Computed density and mean nearest-neighbour distance for selected crystals that contain zinc

We calculated the density and mean nearest-neighbour distance for 11 crystals that contain zinc with MACE-MPA-0 in MACE. The results are given in the table. We obtained the mean atomic mass from the formula of each crystal, not from the calculations.

| crystal | structure | density (g/cm³) | mean atomic mass (u) | mean nearest-neighbour distance (Å) |
|---|---|---|---|---|
| MgZnO2 | Ama2 | 3.94 | 30.4 | 1.97 |
| ZnIn2O4 | I4/mmm | 6.79 | 51.3 | 1.99 |
| CaZnO2 | C2/m | 4.66 | 34.4 | 2.12 |
| ZnNiSeS | Cm | 4.95 | 58.8 | 2.31 |
| La2Zn4AsPC2 | P4mm | 5.94 | 66.9 | 2.32 |
| Zn2Be2Te3S | Cm | 4.95 | 70.5 | 2.37 |
| ZnIn2Se4 | I-42m | 5.02 | 87.3 | 2.55 |
| ZnCdTe2 | Pmn2_1 | 5.42 | 108.2 | 2.74 |
| Zn2CdHg2Te5 | Imm2 | 6.28 | 128.2 | 2.75 |
| ZnSb2 | Pa-3 | 6.72 | 103.0 | 2.79 |
| ZnPb2TeSe2 | Immm | 7.60 | 127.6 | 2.92 |

In this set, the mean nearest-neighbour distance ranged from 1.97 Å for MgZnO2 to 2.92 Å for ZnPb2TeSe2. As a rule, though not without exceptions, the crystals with the larger mean nearest-neighbour distance were also those with the higher mean atomic mass. For CaZnO2 compared with ZnIn2O4, the tendency was reversed. The mean nearest-neighbour distance was 2.12 Å against 1.99 Å, while the mean atomic mass was 34.4 u against 51.3 u, so CaZnO2 had the larger mean nearest-neighbour distance and still the lower mean atomic mass.